For 11 crystals with the zinc-blende structure we tabulate the mean nearest-neighbour distance and Young's modulus. These are computed results, obtained with CHGNet 0.3.0 using the chgnet package.

| crystal | mean nearest-neighbour distance (Å) | Young's modulus (GPa) |
|---|---|---|
| SiC | 1.896 | 124.53 |
| GeC | 1.994 | 73.25 |
| BAs | 2.099 | 60.23 |
| CuCl | 2.338 | 15.71 |
| AlP | 2.387 | 21.64 |
| CdS | 2.572 | 15.87 |
| HgS | 2.598 | 38.67 |
| SiSn | 2.623 | 36.36 |
| GaSb | 2.691 | 15.23 |
| TlAs | 2.737 | 7.00 |
| MgTe | 2.818 | 15.82 |

There is a tendency, rather than a strict rule, for a larger mean nearest-neighbour distance to accompany a lower Young's modulus. The trend does not hold for SiSn and CuCl. Although the mean nearest-neighbour distance of SiSn is larger (2.623 Å against 2.338 Å), its Young's modulus of 36.36 GPa is higher than the 15.71 GPa of CuCl. The Young's modulus ranges from 7.00 GPa for TlAs up to 124.53 GPa for SiC.